**Computed values of formation energy and band gap: crystals that contain yttrium**

This table contains calculated formation energy and band gap for 9 crystals that contain yttrium. Method: PBEsol. Program: VASP. Mean atomic mass: obtained from the formula, not computed.

```json
[
  {"crystal": "NaYAg5Ir5 (Cmm2)", "formation energy (eV/atom)": 0.18, "mean atomic mass (u)": 134.4, "band gap (eV)": 0.0},
  {"crystal": "YSc4N5 (R-3m)", "formation energy (eV/atom)": -2.02, "mean atomic mass (u)": 33.9, "band gap (eV)": 0.0},
  {"crystal": "Y5AlP6 (P-6m2)", "formation energy (eV/atom)": -1.12, "mean atomic mass (u)": 54.8, "band gap (eV)": 0.0},
  {"crystal": "NaYBi6 (P4/mmm)", "formation energy (eV/atom)": -0.29, "mean atomic mass (u)": 170.7, "band gap (eV)": 0.0},
  {"crystal": "YIn7N8 (Cmmm)", "formation energy (eV/atom)": -0.13, "mean atomic mass (u)": 62.8, "band gap (eV)": 0.0},
  {"crystal": "YGa6 (Pm-3m)", "formation energy (eV/atom)": 0.48, "mean atomic mass (u)": 72.5, "band gap (eV)": 0.0},
  {"crystal": "YSc4Al2InN8 (Pm)", "formation energy (eV/atom)": -1.48, "mean atomic mass (u)": 34.3, "band gap (eV)": 0.7},
  {"crystal": "YSc3GaInN6 (Cm)", "formation energy (eV/atom)": -1.29, "mean atomic mass (u)": 41.0, "band gap (eV)": 1.1},
  {"crystal": "Y2Al5GaN8 (P4/mmm)", "formation energy (eV/atom)": -1.08, "mean atomic mass (u)": 30.9, "band gap (eV)": 1.8}
]
```

The table shows a tendency for the mean atomic mass to be higher in crystals whose formation energy is higher. Against the trend, YGa6, although its formation energy (0.48 eV/atom) is higher than that of NaYBi6 (−0.29 eV/atom), has a mean atomic mass of 72.5 u, which is lower than the 170.7 u of NaYBi6.